Computed lattice parameter c, density, density of states near the Fermi level and Fermi velocity for crystals of space group P4/mmm that contain phosphorus

Calculations with LDA in CP2K supply the lattice parameter c, density, density of states near the Fermi level and Fermi velocity of 6 crystals of space group P4/mmm that contain phosphorus, which the following table sets side by side.

| crystal | c (Å) | density (g/cm³) | DOS within 0.2 eV of the Fermi level (states/eV per atom) | mean Fermi velocity (×10⁵ m/s) |
|---|---|---|---|---|
| TiInP2 | 5.4006 | 5.285 | 0.51 | 5.4 |
| ScInP2 | 5.4675 | 4.809 | 0.34 | 5.7 |
| YInP2 | 5.6275 | 5.210 | 0.36 | 5.7 |
| Al2SbP | 5.3529 | 4.429 | 0.47 | 6.3 |
| In2SbP | 5.7235 | 6.699 | 0.56 | 7.8 |
| Ga2SbP | 5.3779 | 6.149 | 0.52 | 8.4 |

The highest density of states near the Fermi level belongs to In2SbP (0.56 states/eV per atom) and the lowest to ScInP2 (0.34 states/eV per atom). Crystals with a higher density of states near the Fermi level mostly have a higher density as well. With a density of states near the Fermi level of 0.47 states/eV per atom, Al2SbP outranks ScInP2 at 0.34 states/eV per atom. Its density, however, comes out lower: 4.429 g/cm³ for Al2SbP against 4.809 g/cm³ for ScInP2. The 3 crystals that contain antimony have a mean density of states near the Fermi level of 0.52 states/eV per atom, while the others average 0.40 states/eV per atom. Swapping one element for its heavier neighbour in the same group raises the density of states near the Fermi level each time: Al2SbP 0.47 states/eV per atom, Ga2SbP 0.52 states/eV per atom, In2SbP 0.56 states/eV per atom.